**Calculated Young's modulus, minimum direct gap and bulk modulus across crystals that contain platinum**

This table gathers 7 crystals that contain platinum and gives the Young's modulus, minimum direct gap and bulk modulus of each, as PBEsol predicts them in the unnamed plane-wave code.

<table>
<tr><th>crystal</th><th>Young's modulus (GPa)</th><th>minimum direct gap (eV)</th><th>bulk modulus (GPa)</th></tr>
<tr><td>ThPtSn (half-Heusler)</td><td>122</td><td>0.78</td><td>120.4</td></tr>
<tr><td>Ti4PdPt3Ge4 (P-43m)</td><td>165</td><td>0.87</td><td>162.4</td></tr>
<tr><td>PdPtI4 (Pc)</td><td>24</td><td>0.67</td><td>12.5</td></tr>
<tr><td>Hf4PdPt3Ge4 (P-43m)</td><td>169</td><td>0.90</td><td>159.8</td></tr>
<tr><td>Ca2PtO4 (Pbam)</td><td>154</td><td>1.37</td><td>128.2</td></tr>
<tr><td>Hf2InPt2Sb (I-42d)</td><td>173</td><td>0.89</td><td>149.5</td></tr>
<tr><td>Cs4PdPt (R-3m)</td><td>14</td><td>0.97</td><td>12.5</td></tr>
</table>

Crystals with a higher Young's modulus mostly have a higher bulk modulus as well. The trend does not hold for Hf2InPt2Sb and Ti4PdPt3Ge4. The Young's modulus of Hf2InPt2Sb (173 GPa) exceeds that of Ti4PdPt3Ge4 (165 GPa), while the bulk modulus of Hf2InPt2Sb (149.5 GPa) is lower than the 162.4 GPa of Ti4PdPt3Ge4. The Young's modulus ranges from 14 GPa for Cs4PdPt up to 173 GPa for Hf2InPt2Sb. Whether every one of these crystals can be made is a question such calculations leave open. Some exist only on paper.